Below are the lattice parameter a and density of 7 crystals of space group P4/mcc. The values are results of PET-OMAD-S calculations carried out with UPET 0.3.1.

```
crystal,a (Å),density (g/cm³)
Ta4BC,5.6252,15.9
Nb4CoSi,6.1427,8.1
TaTe4,6.5112,8.0
TaSe4,5.8822,7.5
NbTe4,6.4963,7.0
SbTe4,6.4031,6.8
TaS4,5.4421,5.7
```

The values show no clear connection between density and lattice parameter a. The largest lattice parameter a in the table is that of TaTe4, 6.5112 Å, and the smallest is that of TaS4, 5.4421 Å. For TaS4 5.4421 Å, TaSe4 5.8822 Å, TaTe4 6.5112 Å, where only one element changes down its group, the lattice parameter a becomes larger at every step. For the 3 crystals that contain tellurium, the mean lattice parameter a is 6.4702 Å. The rest have a mean of 5.7730 Å.